# Crystals that contain oxygen compared by mean nearest-neighbour distance and density

Here we compare 16 crystals that contain oxygen by their mean nearest-neighbour distance and density. All values come from calculations with PET-OMat-S in UPET 0.3.1.

```
crystal             mean nearest-neighbour distance (Å)  density (g/cm³)
TaO2 (I4_1/a)                                    2.0005            9.826
Ba2TiTaO6 (P4/mmm)                               2.1880            7.265
HfFe2O4 (spinel)                                 2.0339            6.756
ZrHfV2O8 (P422)                                  1.9236            6.500
Ba2LaCu3O7 (Pmmm)                                2.1231            6.427
La2TeO2 (I4/mmm)                                 2.6330            6.424
ZrNb2MoO8 (Pmm2)                                 2.1271            6.396
CdTiO3 (Pna2_1)                                  1.9687            6.016
Sr2ZnTeO6 (C2/m)                                 2.0869            5.888
TiFe2RuO6 (R3)                                   1.9736            5.527
NbGaCu4O8 (I-4m2)                                1.9012            5.328
Zr3SiO8 (C2/m)                                   1.9323            5.093
V2O5 (Pmm2)                                      1.7853            3.908
HfSiO4 (P-6m2)                                   1.7059            3.212
TiVO4 (Pmc2_1)                                   1.8156            2.683
Li7VO6 (R3)                                      1.9088            2.622
```

As a rule, the mean nearest-neighbour distance is larger where the density is higher. The tendency does not hold for TaO2 and La2TeO2. Although TaO2 has a higher density (9.826 g/cm³ against 6.424 g/cm³), its mean nearest-neighbour distance is smaller than that of La2TeO2 (2.0005 Å against 2.6330 Å).